**Formation energy, maximum zone-centre phonon frequency without LO shift and mean nearest-neighbour distance of crystals that contain silicon from calculation**

For 9 crystals that contain silicon, we calculated the formation energy, maximum zone-centre phonon frequency without LO shift and mean nearest-neighbour distance with PET-OMAD-S, using UPET. The results are given below.

```
crystal           formation energy (eV/atom)  max. phonon at Γ, no LO shift (cm⁻¹)  mean nearest-neighbour distance (Å)
La2Y2Si3 (P-6m2)                     -0.3772                                 307.7                                 2.76
ZrHfSi2 (Pmn2_1)                     -0.9655                                 396.3                                 2.58
Si5Pb3 (R3m)                          0.3685                                 439.5                                 2.49
Pt2SiGe (P2_1/m)                     -0.6254                                 379.6                                 2.44
Si7GeSn2 (R3m)                        0.1012                                 472.1                                 2.40
SiGe2 (P-3m1)                         0.0096                                 393.1                                 2.40
Si7Ge5 (P3m1)                         0.0137                                 479.0                                 2.38
SiGe3S8 (R-3m)                       -0.3768                                 435.5                                 2.35
Si3GeC2 (C222_1)                      0.1313                                 731.0                                 1.99
```

The maximum zone-centre phonon frequency without LO shift mostly increases together with the formation energy. Compared with ZrHfSi2, La2Y2Si3 has a higher formation energy (-0.3772 eV/atom against -0.9655 eV/atom) but a lower maximum zone-centre phonon frequency without LO shift (307.7 cm⁻¹ against 396.3 cm⁻¹), contrary to the trend. The comparison of Si5Pb3 with Si7Ge5 gives another counterexample. Of the two, Si5Pb3 has the higher formation energy, 0.3685 eV/atom against 0.0137 eV/atom. Its maximum zone-centre phonon frequency without LO shift, however, is lower than that of Si7Ge5, 439.5 cm⁻¹ against 479.0 cm⁻¹.